### Table of lattice parameter a, maximum zone-centre phonon frequency without LO shift, density and minimum optical phonon frequency for crystals of space group Pmc2_1 that contain boron

I calculated the lattice parameter a, maximum zone-centre phonon frequency without LO shift, density and minimum optical phonon frequency of 6 crystals of space group Pmc2_1 that contain boron with PBEsol, using VASP, and the table lists the results.

| crystal | a (Å) | max. phonon at Γ, no LO shift (cm⁻¹) | density (g/cm³) | min. optical phonon at Γ (cm⁻¹) |
|---|---|---|---|---|
| AlBN2 | 2.8170 | 1008 | 3.4 | 251.29 |
| AlBSbN | 3.4701 | 993 | 4.2 | 10.35 |
| B2PN | 2.8690 | 956 | 3.2 | 241.80 |
| InBPN | 3.3657 | 894 | 5.2 | 69.84 |
| AlBAsN | 3.3294 | 881 | 4.2 | 93.44 |
| FePtB2 | 3.1819 | 665 | 12.4 | 90.17 |

A higher minimum optical phonon frequency mostly goes with a smaller lattice parameter a in this table. The lattice parameter a of AlBAsN is larger than that of FePtB2 (3.3294 Å against 3.1819 Å), even though AlBAsN has the higher minimum optical phonon frequency (93.44 cm⁻¹ against 90.17 cm⁻¹). No crystal here exceeds the lattice parameter a of AlBSbN, which is 3.4701 Å, and none falls below that of AlBN2, which is 2.8170 Å.